Each row is one of 14 point defects in crystals that contain cadmium. The columns hold the change in volume per atom and distance to the site's neighbours. We calculated them in MACE 0.3.16 with MACE-MPA-0.

| crystal | crystal structure | defect | change in volume (%) | mean distance to neighbours (Å) |
|---|---|---|---|---|
| Zn5Cd | P-6m2 | In-doped, cell of 24 atoms | 3.5 | 2.898 |
| CdCu2GeSe4 | I-42m | Hg-doped, cell of 32 atoms | 2.8 | 2.699 |
| CdCuO2 | P3m1 | 25% Fe | 2.6 | 2.040 |
| Cd3Hg3Se4S2 | P3m1 | Br-doped, cell of 36 atoms | 1.2 | 3.020 |
| Zn2Cd4Se5S | P3m1 | Au-doped, cell of 36 atoms | 0.9 | 2.664 |
| MgCd | P3m1 | 16.7% In, +1.5% biaxial strain in the (0001) plane | 0.8 | 3.230 |
| CdPb3S4 | Pmmm | 8.33% Sb | 0.7 | 2.865 |
| CdSnO3 | R32 | 8.33% N | 0.6 | 2.165 |
| Cd4Te3Se | P-43m | 8.33% Bi | 0.4 | 2.856 |
| ThCd2 | P6/mmm | 8.33% In | 0.3 | 2.952 |
| MgCd2Se3 | P3m1 | Cl-doped, cell of 36 atoms | 0.1 | 2.843 |
| Cd3Hg2Te5 | R3m | Sb-doped, cell of 30 atoms | −0.2 | 2.821 |
| HgCdTe2 | R3m | Sb-doped, cell of 28 atoms | −0.3 | 2.812 |
| MgCdSn2O6 | R3 | 12.5% Al | −1.7 | 1.980 |

Of all crystals here, MgCd with 16.7% In has the largest distance to the site's neighbours: 3.230 Å. MgCdSn2O6 with 12.5% Al has the smallest distance to the site's neighbours: 1.980 Å. There is no clear link between the distance to the site's neighbours and the change in volume per atom here. In-doped Zn5Cd (2.898 Å) and CdPb3S4 with 8.33% Sb (2.865 Å) are nearly level in the distance to the site's neighbours. In the change in volume per atom they are clearly apart, at 3.5 % and 0.7 %.